**Calculated maximum gap near the Fermi level and defect formation energy for point defects in crystals that contain silver**

Listed here are 17 point defects in crystals that contain silver together with their maximum gap near the Fermi level and defect formation energy, each obtained from a PBE calculation in VASP.

```
crystal      crystal structure                                                                       defect  max. gap near the Fermi level (eV)  defect formation energy (eV)
LiAgCl2                   P3m1                                          Cl-on-Li antisite, cell of 36 atoms                               2.223                         4.061
ScAgS2                     R3m                                    S vacancy (4-fold site), cell of 27 atoms                               1.190                         2.689
AlAgO2                    R-3m                                                 Ag vacancy, cell of 27 atoms                               1.675                         1.147
AgNO3                      R3c                                                  N vacancy, cell of 39 atoms                               0.646                         2.242
Cs2CrAgCl6               P-3m1                                                 Cl vacancy, cell of 29 atoms                               0.542                         2.097
TaAgO3                    R-3c                                             H interstitial, cell of 31 atoms                               2.052                         0.882
InAgO2                    R-3m                                          Ag-on-In antisite, cell of 28 atoms                               0.288                         4.370
NaAg3Br2Cl2               P4mm                         Cl vacancy (next to 2 Ag and 4 Na), cell of 31 atoms                               0.709                         3.346
CuAgO                     Cmme                                          Ag-on-Cu antisite, cell of 24 atoms                               0.229                         0.606
AgCl                 rock salt                                                 Cl vacancy, cell of 31 atoms                               1.342                         0.648
Ag2BrCl                   R-3m  Ag interstitial, −1.5% biaxial strain in the (0001) plane, cell of 29 atoms                               0.514                         1.644
AgBiAsI                    R3m                                           Bi-on-I antisite, cell of 28 atoms                               0.239                         1.559
Al2CuAgO4                P-6m2                                             O interstitial, cell of 33 atoms                               0.406                         0.722
Ag3SbS3                    R3c                                                  S vacancy, cell of 27 atoms                               0.908                         1.520
NaAgTe                  P4/nmm                                                 Na vacancy, cell of 23 atoms                               0.522                         1.704
AgBiTeSe                   R3m                                          Bi-on-Ag antisite, cell of 28 atoms                               0.467                         0.739
Cs5AgSe3                 P-62m                                   Cs vacancy (3-fold site), cell of 26 atoms                               0.966                         1.658
```

No crystal here exceeds the Cl-on-Li antisite in LiAgCl2 in maximum gap near the Fermi level, and none falls below the Ag-on-Cu antisite in CuAgO, whose value of 0.229 eV compares with 2.223 eV for the Cl-on-Li antisite in LiAgCl2. The maximum gap near the Fermi level and the defect formation energy show no clear relation in this table.